This brief covers 6 sheets that contain sulfur. For each, it gives density of states near the Fermi level, layer spacing, energy above the bulk and mean nearest-neighbour distance. The values come from r2SCAN+rVV10 calculations run in the unnamed plane-wave code.

| crystal | form | DOS within 0.2 eV of the Fermi level (states/eV per atom) | layer spacing (Å) | energy above the bulk (J/m²) | mean nearest-neighbour distance (Å) |
|---|---|---|---|---|---|
| ReWTeS3 | 3 layers | 0.391 | 6.60 | 0.39 | 2.4348 |
| TaWS4 | 2 layers | 0.352 | 6.11 | 0.40 | 2.4215 |
| TaWMoS6 | 2 layers | 0.289 | 6.10 | 0.41 | 2.4107 |
| TiPdMoS6 | 2 layers | 0.201 | 5.77 | 0.45 | 2.3791 |
| TaSn2SeS5 | 2 layers | 0.195 | 5.98 | 0.28 | 2.4878 |
| ScNb2InSe4S4 | 2 layers | 0.118 | 5.99 | 0.33 | 2.4979 |

- For density of states near the Fermi level, ReWTeS3 leads with 0.391 states/eV per atom. ScNb2InSe4S4 comes last with 0.118 states/eV per atom.
- The layer spacing and the density of states near the Fermi level tend to rise together. Crystals with a larger layer spacing mostly have a higher density of states near the Fermi level.
- The trend fails for ScNb2InSe4S4 and TiPdMoS6. By layer spacing, ScNb2InSe4S4 is ahead: 5.99 Å against 5.77 Å. By density of states near the Fermi level, the result is lower for ScNb2InSe4S4: 0.118 states/eV per atom against 0.201 states/eV per atom.
- Mean density of states near the Fermi level: 0.344 states/eV per atom for the 3 crystals that contain tungsten, 0.171 states/eV per atom for all others.